How crystals of space group P4/mmm differ in volume per atom and formation energy

For 8 crystals of space group P4/mmm, the volume per atom and formation energy shown below come from calculations with MACE-MPA-0, run in MACE 0.3.16. Mean atomic mass comes straight from the formula rather than from the calculations.

```
crystal    mean atomic mass (u)  volume per atom (Å³)  formation energy (eV/atom)
SrMgH4                    19.33                  12.6                       −0.32
Lu2Ga8Co                  87.88                  17.6                       −0.47
Al2CoIr                   76.28                  12.7                       −0.77
ErGa5Co                   82.12                  17.2                       −0.47
TiAl2Co                   40.19                  14.0                       −0.49
Mg2ZnSnO4                 37.09                  11.8                       −1.79
Ga2CoNi                   64.27                  12.2                       −0.33
LuBi2BrO4                 92.10                  17.3                       −2.18
```

Where the mean atomic mass is higher, the volume per atom is mostly larger too. Al2CoIr and TiAl2Co go against this tendency. Al2CoIr has the higher mean atomic mass (76.28 u against 40.19 u), yet its volume per atom is smaller than that of TiAl2Co: 12.7 Å³ compared with 14.0 Å³. Looking at volume per atom alone, Lu2Ga8Co leads with 17.6 Å³, and Mg2ZnSnO4 trails with 11.8 Å³.